**Transverse speed of sound, longitudinal speed of sound, elastic constant C44 and formation energy of crystals that contain aluminium**

Values: transverse speed of sound, longitudinal speed of sound, elastic constant C44 and formation energy of 9 crystals that contain aluminium, obtained from PET-OMat-S calculations run in UPET.

| crystal | structure | transverse speed of sound (km/s) | longitudinal speed of sound (km/s) | C44 (GPa) | formation energy (eV/atom) |
|---|---|---|---|---|---|
| Al5NiRh4 | P4/m | 2.4 | 5.6 | 107.57 | -0.978 |
| Sc3Al3In5BN12 | P31m | 3.5 | 6.7 | 47.03 | -0.717 |
| Ta5AlC6 | P-3m1 | 3.6 | 6.4 | 161.10 | -0.480 |
| Ti3Cr3Al2C4 | P3m1 | 4.7 | 8.0 | 112.25 | -0.457 |
| TiAlInP3 | P3m1 | 2.6 | 5.4 | 16.19 | -0.386 |
| AlGaInAs3 | P6_3mc | 2.6 | 4.6 | 27.56 | -0.319 |
| AlIn6As2P5 | R3m | 2.6 | 4.6 | 26.82 | -0.257 |
| VAlMo | I4mm | 3.2 | 6.2 | 65.25 | -0.198 |
| AlGaCu | half-Heusler | 2.4 | 4.8 | 37.91 | -0.144 |

In most pairs of crystals, the one with the higher longitudinal speed of sound also has the higher elastic constant C44. The trend fails for Sc3Al3In5BN12 against Al5NiRh4. With the higher longitudinal speed of sound (6.7 km/s against 5.6 km/s), Sc3Al3In5BN12 has the lower elastic constant C44 (47.03 GPa against 107.57 GPa). Mean elastic constant C44: 29.40 GPa for the 4 crystals that contain indium, 96.82 GPa for the rest. At the extremes of elastic constant C44 stand Ta5AlC6 with 161.10 GPa and TiAlInP3 with 16.19 GPa.